Using SIESTA 5.4.2 with optB88-vdW, we computed the volume per atom, density and formation energy of 10 crystals that contain indium. The table summarizes the results. Mean atomic masses come from the chemical formulas, not from the calculations.

| crystal | structure | volume per atom (Å³) | density (g/cm³) | formation energy (eV/atom) | mean atomic mass (u) |
|---|---|---|---|---|---|
| GaInTe2 | P-6m2 | 34.044 | 5.362 | −0.34 | 109.9 |
| In4Se3S | P-6m2 | 30.014 | 5.036 | −0.58 | 91.0 |
| La3GaIn4 | I4/mcm | 29.027 | 6.763 | −0.55 | 118.2 |
| InN | rock salt | 13.307 | 8.038 | 0.02 | 64.4 |
| AlGa2In2BAs6 | Cm | 23.908 | 4.957 | −0.21 | 71.4 |
| In4SbAs2P | P3m1 | 30.836 | 5.128 | −0.17 | 95.2 |
| ScInN2 | P4/mmm | 12.410 | 6.282 | −1.12 | 46.9 |
| NaIn | Fd-3m | 25.858 | 4.425 | −0.20 | 68.9 |
| Y6ScInN8 | P2/m | 14.158 | 5.903 | −1.95 | 50.3 |
| In4AsP3 | Amm2 | 27.676 | 4.703 | −0.22 | 78.4 |

The largest volume per atom in the table belongs to GaInTe2 (34.044 Å³), the smallest to ScInN2 (12.410 Å³). Looking across the table, mean atomic mass and volume per atom mostly move together, a higher mean atomic mass usually meaning a larger volume per atom. Compare La3GaIn4 and In4SbAs2P: La3GaIn4 has the higher mean atomic mass, 118.2 u against 95.2 u, yet its volume per atom of 29.027 Å³ is smaller than the 30.836 Å³ found for In4SbAs2P. The 3 crystals that contain nitrogen have a mean volume per atom of 13.292 Å³, the others 28.766 Å³.